For 16 elemental crystals I computed the volume per atom and density with PBEsol+D4 in GPAW. The table gives the results.

| crystal | structure | volume per atom (Å³) | density (g/cm³) |
|---|---|---|---|
| Mg | hcp | 22.39 | 1.8 |
| Al | hcp | 15.95 | 2.8 |
| C | P6_3/mmc | 5.57 | 3.6 |
| Ti | P6/mmm | 16.26 | 4.9 |
| I | Cmce | 37.02 | 5.7 |
| As | Pm-3m | 18.96 | 6.6 |
| Zr | hcp | 22.21 | 6.8 |
| Sb | Pm-3m | 28.05 | 7.2 |
| Zn | hcp | 13.84 | 7.8 |
| Cu | P6_3/mmc | 11.21 | 9.4 |
| Cu | fcc | 11.17 | 9.4 |
| Co | hcp | 10.23 | 9.6 |
| Rh | hcp | 13.45 | 12.7 |
| Ru | hcp | 13.14 | 12.8 |
| Hf | fcc | 21.47 | 13.8 |
| Au | hcp | 16.97 | 19.3 |

At the top of the range in volume per atom is I with 37.02 Å³, at the bottom C with 5.57 Å³. Across these crystals, the volume per atom shows no clear dependence on the density. Throughout, density means mean atomic mass over volume per atom. In u and Å³, the factor 1.6605 converts the result to g/cm³.